Density of states near the Fermi level, c-axis product of resistivity and mean free path, formation energy and volume per atom across crystals of three elements

Below are 12 crystals of three elements. The density of states near the Fermi level, c-axis product of resistivity and mean free path, formation energy and volume per atom in the table come from r2SCAN calculations run in the unnamed code.

```
crystal   structure  DOS within 0.2 eV of the Fermi level (states/eV per atom)  c-axis product of resistivity and mean free path (×10⁻¹⁶ Ω m²)  formation energy (eV/atom)  volume per atom (Å³)
Ti2CuMo      P4/mmm                                                       0.94                                                             9.2                      -0.137                15.074
Sc2GaAg      P4/mmm                                                       0.76                                                            12.4                      -0.498                19.413
VRuN2         P-6m2                                                       0.72                                                             6.5                      -0.220                 9.174
HfTiC           R3m                                                       0.61                                                            18.1                      -0.757                14.739
Ti3AlRu2     P4/mmm                                                       0.60                                                            16.4                      -0.666                14.892
ZrTaGe2      P4/mmm                                                       0.50                                                            12.2                      -0.378                19.015
InCuPd2       P-6m2                                                       0.37                                                            13.0                      -0.164                15.969
Ga2CuIr      P4/mmm                                                       0.35                                                             9.2                      -0.206                13.542
Cu3AgPt2       P3m1                                                       0.34                                                            14.8                      -0.077                13.858
Zr2GaSb3      P-4m2                                                       0.33                                                           100.4                      -0.664                22.609
Lu3Sb2S       P-3m1                                                       0.24                                                            54.0                      -1.470                24.979
Al2PtRu      P4/mmm                                                       0.15                                                            18.0                      -1.014                13.604
```

There is a tendency for the c-axis product of resistivity and mean free path to be smaller where the formation energy is higher. Cu3AgPt2 has a higher formation energy than VRuN2 (-0.077 eV/atom vs. -0.220 eV/atom), yet the c-axis product of resistivity and mean free path of Cu3AgPt2 is larger: 14.8 ×10⁻¹⁶ Ω m² vs. 6.5 ×10⁻¹⁶ Ω m². Of all entries, Zr2GaSb3 has the largest c-axis product of resistivity and mean free path (100.4 ×10⁻¹⁶ Ω m²), while the c-axis product of resistivity and mean free path of VRuN2 is smallest (6.5 ×10⁻¹⁶ Ω m²).